For this report, 8 crystals of space group R3 were studied. Their maximum zone-centre phonon frequency without LO shift, elastic constant C12, Debye temperature and Poisson's ratio, as calculated with MACE-MPA-0 in MACE 0.3.16, are shown in the table.

```
crystal    max. phonon at Γ, no LO shift (cm⁻¹)  C12 (GPa)  elastic Debye temperature (K)  Poisson's ratio
TiMn3O6                                  592.89      137.6                          509.7           0.3519
FeNi2TeO6                                654.22      146.8                          497.7           0.3401
Cd2SiGeO6                                698.82      131.1                          442.0           0.3397
La2LuInO6                                541.46      111.0                          332.4           0.3385
Zr3Ge3N8                                 631.64       69.5                          409.1           0.3207
InSnPS6                                  367.20       49.2                          276.0           0.3135
Mg2TiSnO6                                661.12      124.5                          599.7           0.2889
HfZn2GeO6                                708.82      136.6                          513.0           0.2785
```

Crystals with a higher Debye temperature mostly have a higher maximum zone-centre phonon frequency without LO shift as well, although this is a tendency and not a strict rule. TiMn3O6 and Cd2SiGeO6 go against this tendency. TiMn3O6 has the higher Debye temperature of the two (509.7 K against 442.0 K), but its maximum zone-centre phonon frequency without LO shift (592.89 cm⁻¹) is lower than that of Cd2SiGeO6 (698.82 cm⁻¹). Taking only the 3 crystals that contain germanium, the mean maximum zone-centre phonon frequency without LO shift comes out as 679.76 cm⁻¹, compared with 563.38 cm⁻¹ for the remaining ones.